The following table reports calculated outward shift of the neighbours, defect formation energy and maximum shift of a host atom for 17 point defects in crystals that contain platinum. The calculations were made with r2SCAN, and the unnamed code was used throughout.

| crystal | crystal structure | defect | mean outward shift of neighbours (Å) | defect formation energy (eV) | max. shift of a host atom (Å) |
|---|---|---|---|---|---|
| Pt2Si3 | P6_3/mmc | Pt vacancy, cell of 29 atoms | -0.1 | 2.541 | 0.74 |
| ZrPt3Si4 | Pm | Pt-on-Si antisite (site 4 of 4), cell of 32 atoms | 0.1 | -0.110 | 0.41 |
| YPt2Si2 | P4/nmm | Pt-on-Y antisite, cell of 30 atoms | 0.0 | 4.057 | 0.33 |
| Pt8Si5Ge3 | Cm | Ge-on-Pt antisite (site 5 of 6), cell of 32 atoms | 0.1 | 3.283 | 0.30 |
| PtBi2 | P31m | Bi vacancy (site 2 of 3), cell of 26 atoms | 0.0 | 1.139 | 0.22 |
| TiPtSn | half-Heusler | Pt vacancy, cell of 23 atoms | -0.1 | 3.889 | 0.16 |
| NbPt2Si3 | Pmc2_1 | Si vacancy (next to 4 Nb and 2 Pt), cell of 23 atoms | 0.0 | 2.738 | 0.16 |
| YGa3Pt | I-4m2 | Pt vacancy, cell of 24 atoms | -0.1 | 1.964 | 0.15 |
| PtSbAs | P2_13 | Pt-on-As antisite, cell of 48 atoms | 0.0 | 1.757 | 0.14 |
| TiPt | Pmma | Pt vacancy, cell of 31 atoms | 0.0 | 1.292 | 0.12 |
| Pt3IrSi4 | Pm | Si-on-Pt antisite (site 3 of 3), cell of 32 atoms | 0.0 | 3.365 | 0.12 |
| Al4CuPt3 | R3 | Cu vacancy, cell of 31 atoms | -0.1 | 0.165 | 0.11 |
| PdPt | P4/mmm | Pd vacancy, cell of 31 atoms | -0.1 | 0.868 | 0.10 |
| Hf2InPt2Sb | I-42d | In vacancy, cell of 23 atoms | 0.0 | 3.954 | 0.09 |
| SrGa2NiPt | P4/nmm | Ni-on-Ga antisite (4-fold site), cell of 30 atoms | 0.0 | 1.376 | 0.08 |
| TiPtSi | Pnma | Pt-on-Ti antisite, cell of 24 atoms | 0.0 | 2.009 | 0.07 |
| Fe2NiPt | Cmmm | Fe vacancy, cell of 31 atoms | 0.0 | 1.740 | 0.05 |

The largest maximum shift of a host atom in the table belongs to the Pt vacancy in Pt2Si3 (0.74 Å). The smallest is that of the Fe vacancy in Fe2NiPt (0.05 Å). For the crystals listed, knowledge of the maximum shift of a host atom gives little indication of the defect formation energy. Taking separately the 7 crystals that contain silicon, one obtains a mean maximum shift of a host atom of 0.30 Å. The remaining crystals give 0.12 Å.

Only neutral defects are treated, and the pure elements serve as the reservoirs with which atoms are exchanged.